## Band gaps for a set of crystals that contain lithium

Values of band gaps for 12 crystals that contain lithium are given below. They were calculated with FLEUR at the PBEsol level. All structures had first been relaxed using PBE. The atomic mass column is taken from the formula. It was not calculated.

```
crystal            structure  band gap (eV)  mean atomic mass (u)
Li2O                   Pn-3m           2.61                    10
LiCl                wurtzite           5.72                    21
Li2AlBS4                 I-4           2.99                    22
KLi6BiO6                R-3m           1.48                    28
LiNbO3                   R-3           3.92                    30
Li6AgBiO6               R-3m           0.56                    32
LiZnP           half-Heusler           1.21                    34
LiFe3Co3Si2Ge2           R3m           0.00                    50
LiNi2Sn              Heusler           0.00                    61
Li3Ag5                  P3m1           0.00                    70
LiZn2Au              Heusler           0.00                    84
LiIn2Ru              Heusler           0.00                    84
```

Where the band gap is larger, the mean atomic mass is mostly lower. LiNbO3 and Li2O go against this tendency. LiNbO3 has the larger band gap of the two (3.92 eV against 2.61 eV). Yet its mean atomic mass is higher: 30 u against 10 u.